The table contains 14 crystals that contain oxygen together with their minimum optical phonon frequency, static permittivity, effective electron mass and refractive index, which were calculated with LDA in VASP.

```
crystal,min. optical phonon at Γ (cm⁻¹),static relative permittivity,electron mass (mₑ),long-wavelength refractive index
Li2O (antifluorite),481.4,6.88,0.5,1.71
Mg2SiGeO6 (R3),251.8,9.61,0.4,1.83
NaAlO2 (R-3m),211.9,7.82,0.4,1.72
MgGeO3 (R-3),205.7,10.09,0.4,1.89
HfSiO4 (I-4m2),179.0,13.38,1.6,1.97
Ga2O3 (R-3c),160.8,13.85,0.2,2.06
SiO2 (P3_221),128.3,4.74,0.5,1.59
LaLuO3 (P3m1),104.1,19.96,1.1,2.15
Mg3ZnO4 (P3m1),93.5,6.38,0.3,1.83
Cs2CdSe2O6 (R-3m),69.4,8.07,0.6,1.88
Hf2SiSnO8 (I-4m2),58.5,32.12,0.6,2.08
SrTiO3 (P4mm),53.5,748.62,0.5,2.53
GaPO4 (P3_121),48.9,5.94,0.5,1.67
GeO2 (Fd-3m),-147.0,5.57,0.3,1.53
```

Within this set of crystals, effective electron mass and minimum optical phonon frequency showed no clear connection. The minimum optical phonon frequency ranged from -147.0 cm⁻¹ for GeO2 to 481.4 cm⁻¹ for Li2O.

Some frequencies in the phonon table were listed as negative. These were imaginary frequencies, and they showed that the structure was not stable in the form we calculated. The calculations did not establish whether all of the crystals can be synthesised, and some of them are known only on paper.